Minimum direct gaps in crystals that contain sulfur

This table covers 15 crystals that contain sulfur. Its columns give the minimum direct gaps. The numbers come from PBE calculations run in Quantum ESPRESSO. Keep in mind how the structures were prepared. They were relaxed earlier with PBEsol. The column with the mean atomic mass needs no calculation. You can get it from the formula alone.

| crystal | structure | minimum direct gap (eV) | mean atomic mass (u) |
|---|---|---|---|
| ZrSO | P2_13 | 3.110 | 46.43 |
| Mg3Se2S | Cmc2_1 | 2.878 | 43.82 |
| InS | Pnnm | 1.571 | 73.44 |
| Al2Cu2SeS3 | C2 | 1.524 | 44.53 |
| Cd4Pb2SeS5 | P3m1 | 1.203 | 91.94 |
| InTlS2 | R-3m | 1.107 | 95.83 |
| Zn10TeSe8S | Cm | 1.006 | 72.26 |
| KMoS2 | P-1 | 0.895 | 49.79 |
| LaSc2S4Br | P4/mmm | 0.750 | 54.62 |
| Pb2TeS | R-3m | 0.510 | 143.51 |
| Pb4Te2SeS | P2/m | 0.474 | 149.38 |
| MgSnPb3S5 | I4mm | 0.459 | 92.49 |
| TlBiS2 | R-3m | 0.266 | 119.37 |
| InAgTeS | I2_12_12_1 | 0.228 | 95.59 |
| Pb8Se5S3 | P2/m | 0.181 | 134.29 |

Now compare the minimum direct gap with the mean atomic mass. Crystals with a larger minimum direct gap mostly have a lower mean atomic mass. This is a tendency, not a strict rule. Not every crystal follows this trend. Compare Pb2TeS with InAgTeS. Pb2TeS has the larger minimum direct gap of the two, 0.510 eV against 0.228 eV. Yet its mean atomic mass is higher, 143.51 u against 95.59 u. Here is one more case that does not follow the tendency. It concerns InS and KMoS2. InS has a larger minimum direct gap than KMoS2 (1.571 eV and 0.895 eV). But InS has a higher mean atomic mass (73.44 u and 49.79 u). The minimum direct gap is largest for ZrSO. Its value is 3.110 eV. The minimum direct gap is smallest for Pb8Se5S3. Its value is 0.181 eV.